Exercise: formation energy, density of states near the Fermi level, density and volume per atom for crystals that contain calcium

The formation energy, density of states near the Fermi level, density and volume per atom of 8 crystals that contain calcium were calculated with r2SCAN. The program was the unnamed code. The results are in the table.

```
crystal	structure	formation energy (eV/atom)	DOS within 0.2 eV of the Fermi level (states/eV per atom)	density (g/cm³)	volume per atom (Å³)
Ca6InAg	P-6m2	-0.15	1.2	2.941	32.69
CaCu2Sn2	C2/m	-0.34	0.3	6.359	21.13
CaAl2Ge2	P-3m1	-0.48	0.1	3.692	21.53
CaNiH3	cubic perovskite	-0.52	0.2	3.947	8.56
CaPt2P2	I4/mmm	-0.83	0.3	9.663	16.92
CaMg5GeSnO2	Amm2	-1.25	0.1	3.844	16.63
Ca2Cr2O5	P4/mmm	-2.61	0.3	4.134	11.79
CaHgF3	R3c	-2.79	0.5	5.987	16.51
```

There is a trend. A higher formation energy tends to go with a larger volume per atom. Not every pair follows the trend. Take CaNiH3 and CaMg5GeSnO2, with a formation energy of -0.52 eV/atom and -1.25 eV/atom. The volume per atom values are 8.56 Å³ and 16.63 Å³. So the volume per atom of CaNiH3 is smaller, against the trend. Of all the crystals, Ca6InAg has the largest volume per atom. It is 32.69 Å³. At the other end stands CaNiH3, with 8.56 Å³.